Here we turn to 8 crystals that contain tellurium. Their band gaps, as calculated with optB88-vdW in SIESTA, are listed in the table that follows. The starting point for these calculations was a set of structures already relaxed with r2SCAN. The mean atomic mass in the table is not a result of the calculations but follows directly from the formula.

| crystal | structure | band gap (eV) | mean atomic mass (u) |
|---|---|---|---|
| HgSnPb2Te4 | P2/m | 0.0 | 156 |
| Ag4TeSe5 | I4/m | 0.0 | 95 |
| Ge2Sb2Te5 | Cm | 0.0 | 114 |
| Cd2TeS | Cm | 0.2 | 96 |
| Zn3HgTe2Se2 | Pmm2 | 0.4 | 101 |
| Cs2Te3 | Cmc2_1 | 0.5 | 130 |
| ZnCd5Te6 | P3m1 | 0.6 | 116 |
| Ga2TeSeS | Cc | 1.9 | 76 |

In this table, the band gap and the mean atomic mass show no clear relation to each other.